Below are 11 crystals of space group P4/mmm with their minimum optical phonon frequency, formation energy, maximum zone-centre phonon frequency without LO shift and mean nearest-neighbour distance. All values were calculated with PBEsol in VASP.

```
crystal    min. optical phonon at Γ (cm⁻¹)  formation energy (eV/atom)  max. phonon at Γ, no LO shift (cm⁻¹)  mean nearest-neighbour distance (Å)
LiZnH2                              152.04                      -0.037                               1329.19                                1.905
AlMoN2                              194.95                      -0.632                                552.96                                2.079
NbAlPb2O6                           -89.55                      -2.248                                716.13                                2.082
TaMoN2                             -329.99                      -0.695                                481.10                                2.161
Ca2ZrSnO6                          -157.46                      -2.731                                817.05                                2.191
KLaZr2O6                            -81.15                      -3.301                                756.64                                2.217
CoIrSi4                             135.89                      -0.564                                412.05                                2.332
Rb2BaZnF6                          -180.99                      -2.815                                566.64                                2.353
Al3Rh                               103.40                      -0.496                                317.14                                2.638
TiAl3                               102.37                      -0.178                                288.90                                2.772
CaEu                                102.42                       0.030                                138.50                                3.745
```

If you compare two crystals, the one with the larger mean nearest-neighbour distance usually has the lower maximum zone-centre phonon frequency without LO shift. Take Ca2ZrSnO6 and AlMoN2, which do not fit: the mean nearest-neighbour distance of Ca2ZrSnO6 is larger (2.191 Å, against 2.079 Å for AlMoN2), whilst its maximum zone-centre phonon frequency without LO shift is higher (817.05 cm⁻¹, against 552.96 cm⁻¹). The same happens with KLaZr2O6 and TaMoN2. KLaZr2O6 has the larger mean nearest-neighbour distance, at 2.217 Å compared with 2.161 Å, and yet its maximum zone-centre phonon frequency without LO shift is higher, at 756.64 cm⁻¹ compared with 481.10 cm⁻¹ for TaMoN2. The mean nearest-neighbour distance is largest for CaEu, at 3.745 Å, and smallest for LiZnH2, at 1.905 Å. Any negative value in the phonon frequency column should be read as an imaginary frequency. That tells us the structure is not stable as it stands.